The table below lists the degree of spin polarisation near the Fermi level and density of 15 crystals of space group Imm2, all calculated with PBEsol in Quantum ESPRESSO 7.5.

| crystal | degree of spin polarisation (%) | density (g/cm³) |
|---|---|---|
| NbVO4 | 75 | 3.278 |
| FeCoPd | 74 | 9.925 |
| FeCoNi | 71 | 8.992 |
| FeCoPt | 67 | 13.782 |
| CoNi2Pt2 | 66 | 15.079 |
| CoPdPt | 56 | 14.723 |
| TaNbCrN3 | 40 | 10.280 |
| NbCrWN3 | 30 | 10.552 |
| SrRu2PbO6 | 17 | 8.198 |
| HfVN2 | 16 | 10.519 |
| CaZrMn2Co2 | 14 | 6.921 |
| V4Co4N | 10 | 7.797 |
| MnPtTe2 | 8 | 9.927 |
| MnFeCo2 | 7 | 8.512 |
| CoRu3 | 5 | 11.950 |

Comparing the degree of spin polarisation near the Fermi level with the density across the table reveals no consistent pattern.